### Calculated change in volume per atom and distance to the site's neighbours of point defects in crystals that contain aluminium

The table lists the change in volume per atom and distance to the site's neighbours of 10 point defects in crystals that contain aluminium, all calculated with MACE-MPA-0 in MACE.

```
crystal,crystal structure,defect,change in volume (%),mean distance to neighbours (Å)
Al2GaIn3N6,Cm,"P-doped, cell of 24 atoms",4.9,2.24
Ti2AlC,P6_3/mmc,5.56% Sn,0.4,3.01
AlCuHg2S4,I-4,"Au-doped, cell of 40 atoms",-0.8,2.53
Al2Ni3,P4/mmm,"Pd-doped, cell of 40 atoms",1.0,2.68
AlIn7As6P2,Pm,8.33% Ge,0.1,2.64
GaAlSb2,Cm,6.25% Si,-1.7,2.45
Zr2AlC,P6_3/mmc,"Cl-doped, cell of 32 atoms",1.9,2.50
Ti2AlN,P6_3/mmc,12.5% Zn,0.2,2.92
Al4Ga2As3P3,P3m1,"Zn-doped, cell of 48 atoms",0.3,2.42
Nb3Al,Pm-3n,12.5% Mg,0.8,2.97
```

Across this set, the distance to the site's neighbours does not follow the change in volume per atom in any clear way. On average, the distance to the site's neighbours is 2.37 Å for the 3 crystals that contain gallium and 2.75 Å for the rest.